Computed mean nearest-neighbour distance, energy above the bulk, effective electron mass and electron affinity for sheets that contain selenium

Here we look at 6 sheets that contain selenium. For each one, the mean nearest-neighbour distance, energy above the bulk, effective electron mass and electron affinity were computed with PBE+D3(BJ), using GPAW 26.7.0, and the results are collected in the table.

```
crystal           form  mean nearest-neighbour distance (Å)  energy above the bulk (J/m²)  electron mass (mₑ)  electron affinity (eV)
MoSe2         5 layers                                2.527                         0.583                 0.7                     4.1
InSe          4 layers                                2.684                         0.535                 0.3                     4.2
ZrSeS         5 layers                                2.596                         0.470                 0.4                     5.3
HfSeS         5 layers                                2.585                         0.442                 0.4                     5.1
GeSn2Se6  single layer                                2.616                         0.360                 0.3                     5.3
In4Se3S       2 layers                                2.609                         0.295                 0.2                     4.6
```

Start by finding the ends of the range. InSe has the largest mean nearest-neighbour distance in the table, 2.684 Å, and MoSe2 has the smallest mean nearest-neighbour distance, 2.527 Å. A crystal with a larger effective electron mass will, more often than not, have a smaller mean nearest-neighbour distance. The trend breaks for InSe and In4Se3S: InSe has a larger effective electron mass (0.3 mₑ, against 0.2 mₑ for In4Se3S), but the mean nearest-neighbour distance of InSe is larger, at 2.684 Å against 2.609 Å.